The table below lists electron affinity, ionisation energy and minimum direct gap for 6 films with (11-20) faces that contain oxygen, all calculated with HSE06@PBE in GPAW. The geometries were taken as relaxed with PBE, a different method from the one used for these results.

```
crystal,crystal structure,film,electron affinity (eV),ionisation energy (eV),minimum direct gap (eV)
Sr2SO(11-20),R-3m,5.9 Å,2.1,4.66,2.527
ZnO(11-20),wurtzite,9.9 Å,4.7,7.60,2.867
AlGaO3(11-20),R3c,7.4 Å,4.6,8.39,3.795
NaYO2(11-20),R-3m,3.4 Å,1.5,5.57,4.054
ZnBeO2(11-20),P3m1,8.9 Å,3.2,7.43,4.191
LuYO3(11-20),P3m1,7.2 Å,1.5,5.82,4.467
```

Sorting by electron affinity mostly sorts by ionisation energy as well: crystals with a larger electron affinity generally show a higher ionisation energy. Sr2SO(11-20) goes against this: its electron affinity is larger than that of LuYO3(11-20) (2.1 eV against 1.5 eV), yet its ionisation energy is lower (4.66 eV against 5.82 eV).